Table: density of states near the Fermi level and work function of films with (100) faces

The table lists density of states near the Fermi level and work function for 9 films with (100) faces. All values were calculated with LDA in GPAW. The structures used here come from an earlier relaxation with r2SCAN.

| crystal | crystal structure | film | DOS within 0.2 eV of the Fermi level (states/eV per atom) | work function (eV) |
|---|---|---|---|---|
| TlAuSe2(100) | I-4m2 | 3.7 Å | 1.14 | 5.67 |
| RuB2(100) | Pmmn | 5.7 Å | 0.37 | 5.34 |
| V2In(100) | I4/mmm | 7.9 Å | 1.24 | 3.87 |
| Cd(100) | I4/mmm | 13.4 Å | 0.34 | 4.23 |
| NiAs2(100) | Pnnm | 11.8 Å | 0.35 | 5.00 |
| GaSb(100) | I-4m2 | 8.2 Å | 0.44 | 4.64 |
| TiAu4(100) | I4/m | 12.9 Å | 0.55 | 5.39 |
| TiSi(100) | Cmmm | 7.2 Å | 0.70 | 4.11 |
| TiAl(100) | P4/nmm | 9.8 Å | 1.01 | 3.70 |

The highest density of states near the Fermi level in the table belongs to V2In(100). The lowest belongs to Cd(100). Knowing the work function of a crystal here does not help to guess its density of states near the Fermi level.